# Table of density of states near the Fermi level and work function for films with (110) faces

We calculate the density of states near the Fermi level and work function of 12 films with (110) faces with PBEsol, using PySCF 2.15.1, and collect the results in the table below. All calculations use geometries relaxed beforehand with PBE.

| crystal | crystal structure | film | DOS within 0.2 eV of the Fermi level (states/eV per atom) | work function (eV) |
|---|---|---|---|---|
| SmCd(110) | CsCl type | 5.5 Å | 3.047 | 2.8 |
| TiTa(110) | – | 9 Å, Ti at the surface | 1.688 | 3.9 |
| RuMo(110) | CsCl type | 6.6 Å | 1.564 | 5.0 |
| Ca(110) | fcc | 11.7 Å | 1.412 | 2.5 |
| Ta(110) | – | 9 Å, Ta at the surface | 1.322 | 5.1 |
| TaNb(110) | – | 9 Å, Nb at the surface | 1.204 | 4.9 |
| AlRu(110) | CsCl type | 10.6 Å | 0.974 | 4.9 |
| TaMo(110) | – | 9 Å, Mo at the surface | 0.952 | 4.7 |
| TaAlRu2(110) | P4/mmm | 4.4 Å | 0.916 | 4.9 |
| LaPtGe(110) | I4_1md | 6.1 Å | 0.708 | 3.5 |
| LaSb2(110) | Cmce | 6.7 Å | 0.398 | 3.9 |
| W2MoSi6(110) | C2/m | 8.5 Å | 0.383 | 4.7 |

The density of states near the Fermi level is highest for SmCd(110), at 3.047 states/eV per atom, and lowest for W2MoSi6(110), at 0.383 states/eV per atom. The work function and the density of states near the Fermi level show no clear relation in this table.